**Calculated Debye temperature, elastic constant C44, elastic constant C33 and longitudinal speed of sound of crystals that contain nickel**

Below are 18 crystals that contain nickel with their Debye temperature, elastic constant C44, elastic constant C33 and longitudinal speed of sound, all calculated with PET-OMat-S using UPET.

```
crystal     structure  elastic Debye temperature (K)  C44 (GPa)  C33 (GPa)  longitudinal speed of sound (km/s)
In2NiSn        P4/mmm                            116          3         68                                 2.9
NiAg2Sn          P3m1                            162         20        130                                 3.3
NiAgAsI           R3m                            166          7        105                                 3.3
Ni2AsI          P-6m2                            196          8         95                                 3.7
In2Ni3Au       P6/mmm                            251         32        178                                 4.0
NiCu2Ag         P-3m1                            317         37        218                                 4.6
Ti2NiMo        P4/mmm                            326         25        265                                 5.5
Al2CoNi2Pt       P4mm                            340        125        180                                 5.0
NiPd             P3m1                            357         62        307                                 5.1
SrNi5          P6/mmm                            375         65        225                                 5.1
FeNiGe2        P6/mmm                            407         60        239                                 5.4
V2CoNi2Si4       P3m1                            425         72        202                                 6.4
FeCo3Ni3Pd       P4mm                            428        108        250                                 5.6
NiIrRu           I4mm                            444        182        343                                 5.6
NiCuRu4         P-3m1                            445         90        396                                 5.8
HfNi2SnO6          R3                            464         73        219                                 5.9
AlFeNi2        P4/mmm                            474        126        207                                 6.1
Li4Cr3NiO8       R-3m                            587         33        183                                 6.8
```

Li4Cr3NiO8 has the highest Debye temperature in the table, 587 K. In2NiSn has the lowest Debye temperature, 116 K. Where the Debye temperature is higher, the longitudinal speed of sound tends to be higher as well.

NiCuRu4 breaks this tendency: its Debye temperature is higher than that of V2CoNi2Si4 (445 K against 425 K), yet its longitudinal speed of sound is lower (5.8 km/s against 6.4 km/s). For the 3 crystals that contain silver, the mean Debye temperature is 215 K. For the rest it is 376 K.